6 crystals that contain antimony. Columns: elastic constant C12, longitudinal speed of sound and Debye temperature. Values calculated with PBEsol, run in the unnamed code.

```
crystal            C12 (GPa)  longitudinal speed of sound (km/s)  elastic Debye temperature (K)
GdSb (rock salt)        13.6                                3.71                          226.7
GaInSbAs (R3m)          34.8                                4.05                          245.6
YSb (rock salt)         17.2                                4.34                          266.0
Ga4SbAsP2 (I-42m)       50.1                                5.11                          346.8
Al6SbAs5 (P3m1)         43.0                                5.55                          359.3
AlB2SbP2 (P3m1)         52.2                                7.29                          565.1
```

The highest longitudinal speed of sound belongs to AlB2SbP2 (7.29 km/s) and the lowest to GdSb (3.71 km/s). Order by Debye temperature and order by longitudinal speed of sound are identical. Whether every crystal listed here can be synthesized is not settled by calculations of this kind, and some are known only on paper.